### Calculated elastic constant C33, Poisson's ratio and Debye temperature of crystals of three elements

The table lists the elastic constant C33, Poisson's ratio and Debye temperature of 14 crystals of three elements, calculated with PET-OMat-S in UPET 0.3.1.

```
crystal	structure	C33 (GPa)	Poisson's ratio	elastic Debye temperature (K)
Si4Ge5Sn	I-4m2	107.80	0.22	371.53
InCuPd2	I4/mmm	171.49	0.35	282.54
Ta2NbN3	P-6	622.82	0.26	561.29
VW2N3	P-6m2	666.05	0.28	566.13
Al6NiCu2	P-3m1	154.40	0.32	414.72
NiAs2O6	P-31m	186.97	0.27	572.09
Fe6CoPt	R-3m	313.46	0.29	407.16
BeFeCo2	P4/mmm	241.29	0.26	550.56
Pb6SeS5	P-3m1	68.96	0.27	204.00
TiSi2C3	I-4m2	312.16	0.33	675.36
YVAl6	I4mm	162.26	0.23	514.51
NbAl3Mo4	P4/mmm	304.50	0.32	404.01
Pb2SeS	R-3m	66.81	0.28	193.70
NaAsSe2	R-3m	57.19	0.25	263.79
```

For TiSi2C3 the Debye temperature is 675.36 K, the highest Debye temperature listed. For Pb2SeS it is 193.70 K, the lowest Debye temperature listed. In most cases, the elastic constant C33 is higher where the Debye temperature is higher. One case against the trend: for NiAs2O6 the Debye temperature is 572.09 K and the elastic constant C33 is 186.97 GPa, for Fe6CoPt the Debye temperature is 407.16 K and the elastic constant C33 is 313.46 GPa. The higher Debye temperature here comes with the lower elastic constant C33. Mean Debye temperature: 220.50 K for the 3 crystals that contain selenium, 483.63 K for the rest. Ta2NbN3 (561.29 K) and NiAs2O6 (572.09 K) match in Debye temperature. Their elastic constant C33 differs: 622.82 GPa for Ta2NbN3, 186.97 GPa for NiAs2O6.